The following table gives calculated values for 8 crystals that contain oxygen: the formation energy and band gap, obtained with PBE in CP2K.

| crystal | formation energy (eV/atom) | band gap (eV) |
|---|---|---|
| CaZrAl2O6 (R32) | -3.051 | 3.73 |
| GaInCuO4 (Imma) | -1.270 | 0.59 |
| LuYAl6O12 (P1) | -3.012 | 3.85 |
| NbWO5 (Pmmm) | -2.354 | 0.00 |
| In3Ag5O4 (Cmmm) | -0.426 | 0.00 |
| NaLaZr2O6 (Pmm2) | -3.151 | 3.50 |
| Sr4Te3O (Pm-3m) | -1.636 | 1.31 |
| HfSnO4 (P2_12_12) | -2.499 | 2.57 |

Crystals with a higher formation energy tend to have a smaller band gap, though not without exception. Compare LuYAl6O12 with NaLaZr2O6: the formation energy is higher for LuYAl6O12 (-3.012 eV/atom) than for NaLaZr2O6 (-3.151 eV/atom), while the band gap of LuYAl6O12 (3.85 eV) is larger than that of NaLaZr2O6 (3.50 eV). This is an exception to the tendency. With -0.426 eV/atom, the formation energy of In3Ag5O4 is the highest in the table. The formation energy of NaLaZr2O6, -3.151 eV/atom, is the lowest.

As is usual for PBE, these band gaps are likely smaller than measured ones.